The table lists 9 carbon vacancies with their outward shift of the neighbours and defect formation energy. I calculated all values with r2SCAN+rVV10 in the unnamed plane-wave code.

| crystal | crystal structure | defect | mean outward shift of neighbours (Å) | defect formation energy (eV) |
|---|---|---|---|---|
| SiC4 | R-3m | C vacancy (site 4 of 4), cell of 69 atoms | 0.258 | 4.084 |
| Hf5NbC6 | P-3m1 | C vacancy (site 1 of 3), cell of 47 atoms | 0.070 | 1.997 |
| Si6GeC5 | Pmm2 | C vacancy (site 1 of 3), cell of 47 atoms | −0.081 | 3.724 |
| WMoC | P2_12_12 | C vacancy (next to 4 Mo and 2 W), cell of 23 atoms | −0.054 | 0.940 |
| GeSiC2 | P-6m2 | C vacancy (next to 3 Si), cell of 35 atoms | −0.012 | 4.406 |
| CaC2 | I4/mmm | C vacancy, cell of 47 atoms | −0.363 | 2.938 |
| GeSn5C4 | R3m | C vacancy (site 4 of 4), cell of 29 atoms | −0.145 | −0.175 |
| Nb2Si3C5 | P3m1 | C vacancy (site 1 of 5), cell of 39 atoms | 0.216 | 2.400 |
| Na2PtC2 | P-3m1 | C vacancy, cell of 29 atoms | −0.276 | 4.025 |

The largest outward shift of the neighbours in the table belongs to the C vacancy in SiC4, at 0.258 Å, and the smallest to the C vacancy in CaC2, at −0.363 Å. Across this table, knowing the outward shift of the neighbours says little about the defect formation energy. The 4 crystals that contain silicon have a mean outward shift of the neighbours of 0.095 Å. The others average −0.154 Å.

The defects carry no charge, and atoms are exchanged with the pure elements in the energies given.